For 17 crystals of space group Cm that contain sulfur, formation energy, bulk modulus, Young's modulus and mean nearest-neighbour distance were calculated with MACE-MPA-0+D3(BJ) using MACE 0.3.16. The results are tabulated below.

```
crystal     formation energy (eV/atom)  bulk modulus (GPa)  Young's modulus (GPa)  mean nearest-neighbour distance (Å)
Bi5SbTe8S                      −0.2475                  38                     46                               3.0174
Hg7Te5S2                       −0.1111                  39                     32                               2.7046
BiSb3S6                        −0.3814                  31                     38                               2.6871
Sn4Se5S3                       −0.4613                  31                     49                               2.6389
Zn4Cd4Te7S                     −0.3844                  45                     41                               2.6309
In3Sb3SeS8                     −0.5109                  41                     52                               2.6214
ZrSn2Se3S3                     −0.7837                  30                     45                               2.6058
Hf3Se2S4                       −1.5962                  39                     63                               2.5564
Cd4HgS5                        −0.5846                  57                     34                               2.5439
W2TeSe2S                       −0.5262                  74                     92                               2.5101
Mo3Te2S4                       −0.7119                  65                     96                               2.4760
W2MoSe2S4                      −0.8443                  72                    118                               2.4337
Ga4Se3S                        −0.6293                  37                     52                               2.4152
W2Mo2SeS7                      −0.9282                  71                    113                               2.4128
Zn5CdTe2S4                     −0.6474                  63                     62                               2.3953
Zn5CdSe2S4                     −0.7672                  70                     69                               2.3668
Li4Sn2S5O                      −1.1338                  40                     43                               2.2396
```

In most cases, the formation energy increases as the mean nearest-neighbour distance does. Hf3Se2S4 departs from this. Its mean nearest-neighbour distance is larger than that of Zn5CdTe2S4 (2.5564 Å against 2.3953 Å), yet its formation energy is lower (−1.5962 eV/atom against −0.6474 eV/atom). Likewise, ZrSn2Se3S3 combines a larger mean nearest-neighbour distance than Ga4Se3S (2.6058 Å versus 2.4152 Å) with a lower formation energy (−0.7837 eV/atom versus −0.6293 eV/atom). Similar mean nearest-neighbour distance does not mean similar formation energy: Hf3Se2S4 and Cd4HgS5 have 2.5564 Å and 2.5439 Å, but −1.5962 eV/atom and −0.5846 eV/atom.